The density and volume per atom of 17 crystals with the hcp structure are given in the table. All of them were obtained from calculations with RPBE in VASP 6.6.1.

```
crystal  density (g/cm³)  volume per atom (Å³)
Yb                  6.90                 41.63
Pb                 10.41                 33.04
In                  6.57                 29.01
Sn                  6.90                 28.56
Se                  5.68                 23.07
Hf                 12.89                 23.00
Li                  0.56                 20.70
Ta                 15.77                 19.06
Ag                  9.62                 18.63
Mo                  9.73                 16.38
Pt                 20.25                 16.00
Zn                  6.82                 15.93
Re                 20.49                 15.09
Ru                 12.01                 13.97
Mn                  8.22                 11.10
Fe                  8.91                 10.41
Be                  1.84                  8.12
```

The volume per atom is largest for Yb (41.63 Å³) and smallest for Be (8.12 Å³). Knowing the volume per atom of a crystal here tells you little about its density. To get the density, divide the mean atomic mass by the volume per atom. Taking mass in u and volume in Å³, the quotient times 1.6605 gives g/cm³. Although Pt and Zn hardly differ in volume per atom (16.00 Å³, 15.93 Å³), they differ clearly in density (20.25 g/cm³, 6.82 g/cm³).